Calculated distance to the site's neighbours, density of states near the Fermi level and change in volume per atom of point defects in crystals that contain tin

The table contains 10 point defects in crystals that contain tin. For each crystal it shows the distance to the site's neighbours, density of states near the Fermi level and change in volume per atom, calculated with PBE in CP2K 2026.2.

```
crystal,crystal structure,defect,mean distance to neighbours (Å),DOS within 0.4 eV of the Fermi level (states/eV per atom),change in volume (%)
Si3Ge3Sn4,Imm2,12.5% Al,2.597,0.1,-2.263
Sn,I4_1/amd,6.25% Al,2.988,0.5,-2.082
Si2Ge3Sn5,R3m,6.67% Al,2.561,0.1,-1.851
SnC,Pnnm,6.25% As,2.204,0.2,-0.823
Cd2Ni3Sn2,C2/m,25% In,2.718,0.7,-0.290
Ge2Sn,P3m1,"Al-doped, cell of 24 atoms",2.655,0.2,0.152
Si3GeSn4,Pm,25% Sb,2.774,0.3,1.651
Pd2Pt2GeSn,Pmmm,12.5% In,2.841,0.3,1.947
Sn4As3P,Pm-3m,"Te-doped, cell of 32 atoms",3.092,0.4,2.368
Si2Ge3Sn,P3m1,16.7% Sb,2.784,0.3,5.918
```

Split the table in two groups. The 6 crystals that contain germanium have a mean density of states near the Fermi level of 0.2 states/eV per atom, and all others have a mean of 0.5 states/eV per atom. The table shows a tendency for the distance to the site's neighbours to increase with the density of states near the Fermi level. Some crystals do not fit this tendency. The tendency does not hold for Cd2Ni3Sn2 with 25% In and Pd2Pt2GeSn with 12.5% In. For Cd2Ni3Sn2 with 25% In, the density of states near the Fermi level is 0.7 states/eV per atom and the distance to the site's neighbours is 2.718 Å. For Pd2Pt2GeSn with 12.5% In, they are 0.3 states/eV per atom and 2.841 Å. So Cd2Ni3Sn2 with 25% In has the higher density of states near the Fermi level but the smaller distance to the site's neighbours.